A table of bulk modulus, Young's modulus, mean nearest-neighbour distance and Debye temperature for crystals that contain tin

Below are 13 crystals that contain tin. For each one the table gives the bulk modulus, Young's modulus, mean nearest-neighbour distance and Debye temperature, as calculated with GFN1-xTB in tblite.

```
crystal	structure	bulk modulus (GPa)	Young's modulus (GPa)	mean nearest-neighbour distance (Å)	elastic Debye temperature (K)
Si3GeSn2	Imm2	73	66.16	2.51	272.2
Si4Ge3Sn	Pm-3m	109	111.23	2.66	364.9
GeSn	Pmma	66	56.83	2.57	212.3
Ge3Sn	Fmm2	65	54.15	2.50	219.5
Si3Sn	Cmcm	80	81.93	2.43	343.4
Si6GeSn	R3m	82	96.29	2.44	395.0
SiGe4Sn3	P-43m	69	64.96	2.52	240.3
Si5Ge6Sn	P3m1	72	86.61	2.47	333.3
Ge7Sn5	R3	67	62.59	2.52	226.4
Ge7Sn3	Imm2	66	76.88	2.49	260.0
Si21Ge2Sn	Cmm2	77	84.32	2.41	415.5
SiGe2Sn3	P3m1	66	59.79	2.62	224.8
Si5Ge6Sn	Pmm2	75	93.25	2.46	345.1
```

At the top end of the Debye temperature range sits Si21Ge2Sn with 415.5 K, and at the bottom end sits GeSn with 212.3 K. On the whole, Young's modulus and Debye temperature go together here: where the Young's modulus is higher, the Debye temperature is usually higher too. Exceptions exist. Take Si4Ge3Sn: its Young's modulus, 111.23 GPa, is higher than that of Si21Ge2Sn, 84.32 GPa. Yet its Debye temperature, 364.9 K, is lower than that of Si21Ge2Sn, 415.5 K. Splitting the table, the 9 entries that contain silicon come out at a mean Debye temperature of 326.1 K, compared with 229.6 K for the remainder.